## Films with (100) faces that contain tin: density of states near the Fermi level and work function

Calculations with LDA in VASP provided the density of states near the Fermi level and work function of the 6 films with (100) faces that contain tin in the table. Prior to these calculations, the crystal structures were relaxed with PBE.

| crystal | crystal structure | film | DOS within 0.2 eV of the Fermi level (states/eV per atom) | work function (eV) |
|---|---|---|---|---|
| GeSn(100) | Pmm2 | 15.3 Å, H-capped | 0.02 | 4.5 |
| PdPtSn8(100) | C222 | 13.1 Å | 0.52 | 4.4 |
| W5Si5Ge3Sn2(100) | – | 8 Å, Sn at the surface | 0.55 | 4.8 |
| Sn(100) | I4_1/amd | 14.8 Å | 0.58 | 4.4 |
| LaNi2SiSn(100) | I4mm | 8.5 Å | 0.66 | 4.1 |
| MnGeSn(100) | P4/nmm | 10.8 Å | 0.99 | 4.6 |

With 0.99 states/eV per atom, the density of states near the Fermi level of MnGeSn(100) is the highest in the set. With 0.02 states/eV per atom, that of GeSn(100) is the lowest. The data give no indication of a systematic dependence of the density of states near the Fermi level on the work function.